Every value in the table below is a calculated one: VASP was used with r2SCAN to obtain the band gap, minimum optical phonon frequency and maximum zone-centre phonon frequency without LO shift of 6 crystals that contain silver.

| crystal | structure | band gap (eV) | min. optical phonon at Γ (cm⁻¹) | max. phonon at Γ, no LO shift (cm⁻¹) |
|---|---|---|---|---|
| Ag2O | Pn-3m | 0.2 | 45 | 550.4 |
| CdAgAuSiSe4 | I-4 | 0.4 | -27 | 397.1 |
| TiAlAg2 | P4/mmm | 0.0 | 89 | 241.6 |
| Ca3Ag3SbP2 | P-6 | 0.0 | 61 | 239.7 |
| In4CuAg | I422 | 0.0 | 58 | 184.1 |
| Ag2BrCl | P4/mmm | 1.1 | 28 | 158.0 |

A larger band gap and a lower minimum optical phonon frequency tend to go together in these crystals, even if not every crystal fits the pattern. One exception is worth pointing out: Ag2BrCl has a larger band gap than CdAgAuSiSe4 (1.1 eV against 0.4 eV), but its minimum optical phonon frequency is higher, 28 cm⁻¹ compared with -27 cm⁻¹.

A negative value in the phonon table should not be read as a real frequency below zero. It stands for an imaginary frequency, and that is a sign that the structure is unstable in this form.